The formation energy and density given here for 9 crystals of space group P3m1 that contain tellurium are calculated values (r2SCAN+rVV10, the unnamed code). Unlike the other columns, the mean atomic mass was derived from the formula.

| crystal | mean atomic mass (u) | formation energy (eV/atom) | density (g/cm³) |
|---|---|---|---|
| NbWTeSe3 | 106.9 | -0.636 | 7.8 |
| Hf4Te3Se3S2 | 116.5 | -1.213 | 7.3 |
| BiSbTe2 | 146.5 | -0.163 | 7.2 |
| MoSnTe4 | 120.8 | -0.022 | 6.9 |
| Nb2WTe2Se2S2 | 94.1 | -0.723 | 6.8 |
| Ga2GeSb2Te7 | 112.4 | -0.140 | 6.4 |
| Zr4Te3Se3S2 | 87.4 | -1.294 | 5.4 |
| Ti4Te3Se3S2 | 72.9 | -1.070 | 5.1 |
| Ti2TeSe2S | 68.9 | -1.260 | 5.0 |

- Crystals with a higher mean atomic mass tend to have a higher formation energy, although not without exception.
- One deviation concerns Hf4Te3Se3S2 and NbWTeSe3: with 116.5 u against 106.9 u, Hf4Te3Se3S2 has the higher mean atomic mass, yet its formation energy, -1.213 eV/atom, is lower than the -0.636 eV/atom of NbWTeSe3.
- In the series Ti4Te3Se3S2 -1.070 eV/atom, Zr4Te3Se3S2 -1.294 eV/atom, Hf4Te3Se3S2 -1.213 eV/atom, one element is replaced by the next member down its group, and the formation energy does not change monotonically.